**Distance to the site's neighbours and density of states near the Fermi level across point defects in crystals that contain nickel**

Using VASP 6.6.1 and PBEsol, the distance to the site's neighbours and density of states near the Fermi level were calculated for 13 point defects in crystals that contain nickel, as listed in the table below.

\begin{tabular}{lrrrr}
\hline
crystal & crystal structure & defect & mean distance to neighbours (Å) & DOS within 0.4 eV of the Fermi level (states/eV per atom) \\
\hline
CoNi2Si6 & P-3m1 & 25\% Fe & 2.300 & 0.272 \\
NiSi2 & fluorite & Ge-doped, cell of 24 atoms & 2.382 & 0.287 \\
CoNi3Si8 & Cmmm & 12.5\% As & 2.594 & 0.292 \\
Al2NiPt & Pmn2\_1 & 25\% Ga & 2.721 & 0.333 \\
NiSi & P2\_13 & 25\% Au & 2.551 & 0.395 \\
NiRuSi2 & P4/mmm & Pd-doped, cell of 32 atoms & 2.700 & 0.411 \\
Al4Ni3 & R-3m & 16.7\% Au & 2.747 & 0.515 \\
Mn3Ni3AsP2 & P-6 & 16.7\% Bi & 2.591 & 0.688 \\
YAlNi & P-62m & Cu-doped, cell of 27 atoms & 2.822 & 0.709 \\
CoNiCu2 & I-4m2 & 20\% Fe & 2.494 & 1.038 \\
Fe2Co3Ni3 & P4mm & 25\% Ru & 2.487 & 1.079 \\
NiCu & R-3m & 12.5\% Au & 2.538 & 1.205 \\
NiPd & R-3m & 25\% Co & 2.620 & 1.404 \\
\hline
\end{tabular}

No clear link between the distance to the site's neighbours and the density of states near the Fermi level shows up in these results. With a distance to the site's neighbours of 2.551 Å, NiSi with 25% Au is very close to NiCu with 12.5% Au at 2.538 Å. In density of states near the Fermi level, however, the two are well apart, at 0.395 states/eV per atom and 1.205 states/eV per atom. On average, the distance to the site's neighbours comes to 2.763 Å for the 3 crystals that contain aluminium and to 2.526 Å for the remaining ones. The distance to the site's neighbours ranges from 2.300 Å for CoNi2Si6 with 25% Fe up to 2.822 Å for Cu-doped YAlNi.